In the table below, 8 crystals of space group R-3m are listed together with their Young's modulus, basal-plane thermal expansion coefficient at 300 K and entropy at 298 K, which were calculated with PET-OMAD-S using UPET. The mean atomic mass is included for reference. It is obtained from the formula, not from the calculations.

| crystal | Young's modulus (GPa) | basal-plane thermal expansion coefficient at 300 K (×10⁻⁶/K) | entropy at 298 K (J/(K·mol of atoms)) | mean atomic mass (u) |
|---|---|---|---|---|
| TaNbC2 | 369.72 | 8 | 22 | 74 |
| Ir | 525.70 | 8 | 35 | 192 |
| ScGaN2 | 254.71 | 10 | 18 | 36 |
| ZnGeN2 | 266.84 | 11 | 20 | 42 |
| CdGeN2 | 192.65 | 15 | 22 | 53 |
| Li3Al2 | 74.41 | 22 | 23 | 15 |
| Ni3Pb2Se2 | 64.86 | 29 | 44 | 107 |
| LiHF2 | 56.76 | 50 | 17 | 11 |

A larger basal-plane thermal expansion coefficient at 300 K tends to go with a lower Young's modulus in this table. ZnGeN2 and ScGaN2 run against this tendency. Although ZnGeN2 has the larger basal-plane thermal expansion coefficient at 300 K (11 ×10⁻⁶/K, compared with 10 ×10⁻⁶/K for ScGaN2), its Young's modulus of 266.84 GPa is higher than the 254.71 GPa of ScGaN2.